Computed density and effective electron mass of crystals of three elements

The following table covers 8 crystals of three elements and gives their density and effective electron mass as calculated with RPBE in GPAW 26.7.0.

| crystal | density (g/cm³) | electron mass (mₑ) |
|---|---|---|
| Al2AsP (F-43m) | 2.9 | 0.33 |
| Al3As2P (P3m1) | 3.1 | 0.34 |
| ZnBeS2 (P-4m2) | 3.2 | 0.30 |
| TiSiO4 (Cmmm) | 4.0 | 0.83 |
| CdZnS2 (P-4m2) | 4.2 | 0.15 |
| LiZnAs (half-Heusler) | 4.4 | 0.04 |
| ScInN2 (P3m1) | 5.0 | 0.20 |
| YTlS2 (R-3m) | 5.4 | 1.06 |

The density ranges from 2.9 g/cm³ for Al2AsP up to 5.4 g/cm³ for YTlS2. Across the table, the effective electron mass and the density vary without a clear connection. The 3 crystals that contain arsenic have a mean density of 3.5 g/cm³, the others 4.4 g/cm³.